Calculated minimum direct gap and surface energy for films that contain oxygen

Below are minimum direct gap and surface energy of 15 films that contain oxygen. All values were calculated in the unnamed plane-wave code with r2SCAN.

```
crystal         crystal structure    film  minimum direct gap (eV)  surface energy (J/m²)
KClO3(010)                 P2_1/m  11.2 Å                      5.7                  0.235
MoPbO4(001)                I4_1/a  12.0 Å                      3.0                  0.323
Ag2SO3(001)                P2_1/c  14.1 Å                      3.0                  0.375
ScPO4(100)                    I-4   5.7 Å                      5.4                  0.398
ScVO4(101)                 I4_1/a   4.4 Å                      3.8                  0.588
GaInO3(100)                  C2/m  19.1 Å                      2.5                  0.590
Sc2O3(100)                   C2/m   5.6 Å                      4.3                  1.043
SnSiO4(100)               P-42_1m   9.1 Å                      2.8                  1.074
ThSO(100)                  P4/nmm   9.8 Å                      2.3                  1.198
TiZnO3(010)                Pna2_1  10.2 Å                      3.1                  1.317
MgZnO2(010)                Pmc2_1  16.8 Å                      2.2                  1.427
Cd2SiO4(010)                 Pbam  14.6 Å                      1.1                  1.484
Sc2TiSiO7(010)                 Cm   4.3 Å                      3.8                  1.521
BAsO4(100)                    I-4   4.6 Å                      3.4                  1.663
HfO2(001)                    Pbca  15.2 Å                      4.3                  1.861
```

The surface energy ranges from 0.235 J/m² for KClO3(010) to 1.861 J/m² for HfO2(001). These entries show no clear dependence of the minimum direct gap on the surface energy.